For 12 crystals that contain phosphorus we calculated the mean nearest-neighbour distance, effective hole mass and effective electron mass with PBE, running VASP 6.6.1, and the results are summarised below.

```
crystal,structure,mean nearest-neighbour distance (Å),hole mass (mₑ),electron mass (mₑ)
Al3In3Sb2As3P,P31m,2.5406,0.1,0.040
Al5In3As4P4,P1,2.4537,0.2,0.115
Al3Ga2BP6,P3m1,2.2785,0.3,0.198
B2PN,Ima2,1.7018,0.3,0.381
AlGa3As3P,Amm2,2.4366,0.1,0.055
AlP,zinc blende,2.3839,0.3,0.333
Al2GaInAs2P2,P3m1,2.4309,0.3,0.104
Al7As3P4,R3m,2.4043,0.3,0.330
Al2GaP2N,Imm2,2.0857,0.5,0.160
B3SbAsP,P3m1,2.0496,0.3,0.335
Ga3InP4,R3m,2.4009,0.2,0.086
Li3PSe4,I-42m,2.3676,1.0,1.078
```

The mean nearest-neighbour distance ranges from 1.7018 Å for B2PN to 2.5406 Å for Al3In3Sb2As3P. In most cases a crystal with a larger effective electron mass has a smaller mean nearest-neighbour distance. The tendency does not hold for AlP against Al2GaP2N: the effective electron mass is larger for AlP (0.333 mₑ against 0.160 mₑ), whereas its mean nearest-neighbour distance is larger (2.3839 Å against 2.0857 Å). Al5In3As4P4 and Ga3InP4 go against the tendency too. Although the effective electron mass of Al5In3As4P4 (0.115 mₑ) is larger than that of Ga3InP4 (0.086 mₑ), the mean nearest-neighbour distance of Al5In3As4P4 (2.4537 Å) is larger than that of Ga3InP4 (2.4009 Å).